# Band gaps of crystals of space group Cm

We calculated the band gaps of 14 crystals of space group Cm with GLLB-SC in GPAW 26.7.0, and the results are listed below. The crystal structures had been relaxed beforehand with r2SCAN+D3(BJ). Unlike the other columns, the mean atomic mass needs no calculation: it comes straight from the formula.

| crystal | band gap (eV) | mean atomic mass (u) |
|---|---|---|
| Bi3SbTe3Se3 | 0.56 | 136.84 |
| W4Se5S3 | 1.50 | 102.20 |
| WMoSe4 | 1.46 | 99.28 |
| In2SeS | 2.00 | 85.17 |
| W2MoSe2S4 | 1.53 | 83.31 |
| W3MoTeS7 | 1.42 | 83.29 |
| W2MoSeS5 | 1.51 | 78.10 |
| SnSeS | 1.53 | 76.58 |
| ZrSn2Se3S3 | 1.08 | 73.53 |
| Mo4Te2SeS5 | 1.14 | 73.19 |
| W2MoS6 | 1.43 | 72.89 |
| WMo3Se2S6 | 1.27 | 68.50 |
| Ga4In2SeS5 | 2.00 | 62.32 |
| Ga4SeS3 | 2.42 | 56.76 |

No crystal here goes above the band gap of Ga4SeS3, which is 2.42 eV, or below that of Bi3SbTe3Se3, which is 0.56 eV. In this table, the mean atomic mass and the band gap show no clear relation to each other. The 3 crystals that contain tellurium have a mean band gap of 1.04 eV. The others average 1.61 eV. Not all of these crystals are known to be makeable. Calculations like these cannot show that, and some of the crystals exist only on paper.